# Computed volume per atom and band gap across crystals that contain fluorine

This table summarizes volume per atom and band gap of 7 crystals that contain fluorine, as computed at the PBE+D3(BJ) level with the unnamed code. The mean atomic mass is not a calculated result but follows from the formula. Compared with measurements, PBE+D3(BJ) usually gives band gaps that are too small.

```
crystal,structure,volume per atom (Å³),band gap (eV),mean atomic mass (u)
BaZnSbF,P4/nmm,23.6,0.00,85.87
CaF4,Im-3m,15.4,0.00,23.21
CaF2,CdI2 type,16.0,6.59,26.02
Cl3F,P2/m,25.8,0.79,31.34
NaF,rock salt,12.4,6.33,20.99
KMgF3,cubic perovskite,13.0,7.16,24.08
CaF4,I4/mmm,14.6,0.00,23.21
```

Across the set, volume per atom spans 12.4 Å³ (NaF) to 25.8 Å³ (Cl3F). A higher mean atomic mass mostly goes with a larger volume per atom, though not in every case. An exception is KMgF3, whose mean atomic mass of 24.08 u exceeds that of CaF4 (Im-3m) (23.21 u), yet whose volume per atom (13.0 Å³) is smaller than that of CaF4 (Im-3m) (15.4 Å³).